Calculations with r2SCAN+D3(BJ)-ATM in the unnamed code give the band gaps for the 8 crystals that contain aluminium in the table below. Before these calculations, the structures were relaxed with a different method, PBE+D3(BJ). The mean atomic mass column is read off the formula of each crystal and was not calculated.

| crystal | mean atomic mass (u) | band gap (eV) |
|---|---|---|
| Al2BiBr (Cm) | 85.71 | 0.4 |
| Li3AlGa2S6 (C2) | 31.63 | 2.1 |
| LiAlS2 (P-4m2) | 24.51 | 3.1 |
| Zr2AlPd3Cl2 (I-4m2) | 74.95 | 0.0 |
| Al2SbBr (Cm) | 63.91 | 0.4 |
| Al2GaIn9Te3Se9 (P31m) | 93.78 | 0.9 |
| AlB3N4 (Imm2) | 14.43 | 2.9 |
| Li3Al2GaS6 (C2) | 28.07 | 2.5 |

Of all the crystals in the table, LiAlS2 has the largest band gap, 3.1 eV, and Zr2AlPd3Cl2 the smallest, 0.0 eV. Crystals with a larger band gap mostly have a lower mean atomic mass. Al2GaIn9Te3Se9 and Zr2AlPd3Cl2 go against this. Although Al2GaIn9Te3Se9 has the larger band gap of the two (0.9 eV and 0.0 eV), its mean atomic mass of 93.78 u is higher than the 74.95 u of Zr2AlPd3Cl2. The 3 crystals that contain sulfur have a mean band gap of 2.6 eV, the others one of 0.9 eV.